### Defect formation energy, outward shift of the neighbours and maximum shift of a host atom: molybdenum vacancies

This table holds calculated defect formation energy, outward shift of the neighbours and maximum shift of a host atom for 14 molybdenum vacancies. The method is PBEsol, and the program is Quantum ESPRESSO.

| crystal | crystal structure | defect | defect formation energy (eV) | mean outward shift of neighbours (Å) | max. shift of a host atom (Å) |
|---|---|---|---|---|---|
| TaMo | R-3m | Mo vacancy (next to 6 Mo and 2 Ta), cell of 31 atoms | 4.12 | −0.028 | 0.079 |
| WMoSi4 | C2/m | Mo vacancy, cell of 35 atoms | 3.87 | −0.044 | 0.079 |
| ZrMo2 | cubic Laves | Mo vacancy, cell of 23 atoms | 3.47 | −0.110 | 0.111 |
| Nb2Mo2CN3 | P3m1 | Mo vacancy (next to 6 N), cell of 31 atoms | 3.42 | 0.079 | 0.185 |
| Mo3Si | Pm-3n | Mo vacancy, cell of 31 atoms | 2.48 | −0.040 | 0.142 |
| TiMoN2 | P3m1 | Mo vacancy (site 1 of 2), cell of 31 atoms | 2.46 | 0.080 | 0.254 |
| VMo3N4 | P-3m1 | Mo vacancy (site 1 of 2), cell of 31 atoms | 2.07 | 0.031 | 0.167 |
| TiMo | CsCl type | Mo vacancy, cell of 31 atoms | 2.05 | −0.011 | 0.063 |
| Ta2Mo2CN3 | P3m1 | Mo vacancy (site 2 of 2), cell of 31 atoms | 1.28 | 0.041 | 0.145 |
| WMo7N8 | Cm | Mo vacancy (site 5 of 5), cell of 31 atoms | 1.25 | −0.006 | 0.125 |
| MoB2 | P6/mmm | Mo vacancy, cell of 23 atoms | 0.41 | −0.044 | 0.047 |
| W3Mo2N5 | P-6m2 | Mo vacancy, cell of 39 atoms | −0.38 | 0.015 | 0.119 |
| HfMoN2 | P-6m2 | Mo vacancy, cell of 35 atoms | −0.45 | 0.115 | 0.144 |
| TaMoN2 | P-6m2 | Mo vacancy, cell of 35 atoms | −0.58 | 0.054 | 0.124 |

Crystals with a larger outward shift of the neighbours mostly have a larger maximum shift of a host atom too. Compare the Mo vacancy in TiMo and the Mo vacancy in ZrMo2. The outward shift of the neighbours of the Mo vacancy in TiMo is larger, −0.011 Å against −0.110 Å, but its maximum shift of a host atom is smaller: 0.063 Å against 0.111 Å. Another pair that does not fit is the Mo vacancy in W3Mo2N5 and the Mo vacancy in Mo3Si. With 0.015 Å against −0.040 Å, the Mo vacancy in W3Mo2N5 has the larger outward shift of the neighbours. Its maximum shift of a host atom, however, is smaller: 0.119 Å for the Mo vacancy in W3Mo2N5 against 0.142 Å for the Mo vacancy in Mo3Si. The 8 crystals that contain nitrogen have a mean maximum shift of a host atom of 0.158 Å. The others average 0.087 Å. Defect energies refer to neutral defects, with atoms exchanged against the pure elements.